### Table of Young's modulus, formation energy and bulk modulus for crystals of space group C2/m

Below are the Young's modulus, formation energy and bulk modulus of 13 crystals of space group C2/m. The calculations used MACE-MPA-0 as implemented in MACE.

| crystal | Young's modulus (GPa) | formation energy (eV/atom) | bulk modulus (GPa) |
|---|---|---|---|
| Ge3PbTe2Se2 | 55.84 | −0.2136 | 37 |
| CsNdNi4As4 | 54.03 | −0.4506 | 56 |
| Cr2NiTe4 | 65.74 | −0.1946 | 60 |
| V2TeSe | 75.83 | −0.3520 | 64 |
| Zn2Al5 | 52.71 | 0.0204 | 75 |
| CoNiRuGe6 | 89.64 | −0.1520 | 125 |
| Mg3ZnCd2O6 | 166.69 | −1.9857 | 138 |
| Ta2As3P | 197.17 | −0.4849 | 145 |
| Ge2N2O | 250.06 | −0.5055 | 168 |
| Y3Sc2GaN6 | 238.20 | −1.4110 | 171 |
| VMnAlB2 | 342.49 | −0.5585 | 220 |
| FeNi2B3 | 284.19 | −0.2623 | 232 |
| Ti3AlN4 | 374.20 | −1.5678 | 244 |

Crystals with a higher Young's modulus mostly have a lower formation energy. The tendency does not hold for CoNiRuGe6 and CsNdNi4As4. Although CoNiRuGe6 has a higher Young's modulus (89.64 GPa against 54.03 GPa), its formation energy of −0.1520 eV/atom is higher than the −0.4506 eV/atom of CsNdNi4As4. Averaged over the 3 crystals that contain nitrogen, the formation energy is −1.1614 eV/atom. For the rest it is −0.4634 eV/atom.